### Results for crystals of space group P2/m that contain boron: calculated lattice parameter a, density, lattice parameter b and bulk modulus

Calculations with PET-OMat-S in UPET provided the lattice parameter a, density, lattice parameter b and bulk modulus of 12 crystals of space group P2/m that contain boron, which are presented in the following table.

```
crystal     a (Å)  density (g/cm³)  b (Å)  bulk modulus (GPa)
ScGaInBN4  5.5276            4.578  3.461               111.2
TiTa2VB4   5.4726            9.168  3.200               217.9
Sc2InBN4   5.4550            4.249  3.409                96.9
MnWB8      4.8499            6.797  2.921               238.3
MnMoB8     4.8419            4.988  2.916               234.4
CrRuB8     4.8079            5.140  2.926               262.1
VMnB8      4.7661            4.264  2.865               248.1
CrNiB8     4.7423            4.442  2.912               248.3
MnCrB8     4.7025            4.421  2.843               261.4
CrCoB8     4.6790            4.493  2.909               251.0
CrFeB8     4.6709            4.452  2.879               256.8
MnFeB8     4.6115            4.550  2.925               256.2
```

Among the crystals in the table, ScGaInBN4 has the largest lattice parameter b, at 3.461 Å, and MnCrB8 has the smallest lattice parameter b, at 2.843 Å. In the majority of cases, the crystals of larger lattice parameter a are also those of larger lattice parameter b. One departure from the trend concerns VMnB8 and MnFeB8. With 4.7661 Å against 4.6115 Å, VMnB8 has the larger lattice parameter a, but its lattice parameter b (2.865 Å) is smaller than that of MnFeB8 (2.925 Å).